## Calculated volume per atom and density of states near the Fermi level of crystals that contain tungsten

PBEsol calculations performed in the unnamed plane-wave code provide the volume per atom and density of states near the Fermi level of the 6 crystals that contain tungsten collected here. Of the quantities in the table, the mean atomic mass alone is fixed by the formula and is not a calculated result.

| crystal | structure | volume per atom (Å³) | DOS within 0.2 eV of the Fermi level (states/eV per atom) | mean atomic mass (u) |
|---|---|---|---|---|
| Ta5W | Cmmm | 17.276 | 1.110 | 181.43 |
| W7Mo | C2/m | 15.646 | 0.494 | 172.85 |
| WMo2 | Cmcm | 15.450 | 0.553 | 125.25 |
| TiWSiGe | Pmm2 | 14.879 | 0.418 | 83.11 |
| TiWN | Pmn2_1 | 11.818 | 0.490 | 81.90 |
| Ti3Al2WC2 | P3m1 | 13.356 | 0.355 | 50.68 |

The volume per atom ranges from 11.818 Å³ for TiWN to 17.276 Å³ for Ta5W. Mean atomic mass and volume per atom are positively correlated in this set: crystals whose mean atomic mass is higher mostly have a larger volume per atom. TiWN and Ti3Al2WC2 run counter to this tendency. With 81.90 u, TiWN has a higher mean atomic mass than Ti3Al2WC2 with 50.68 u, but a smaller volume per atom: 11.818 Å³ compared with 13.356 Å³. For TiWSiGe and TiWN, the mean atomic mass is almost the same (83.11 u versus 81.90 u), whereas the volume per atom differs clearly (14.879 Å³ versus 11.818 Å³). Averaged over the 3 crystals that contain titanium, the volume per atom is 13.351 Å³. For the remaining crystals the mean is 16.124 Å³.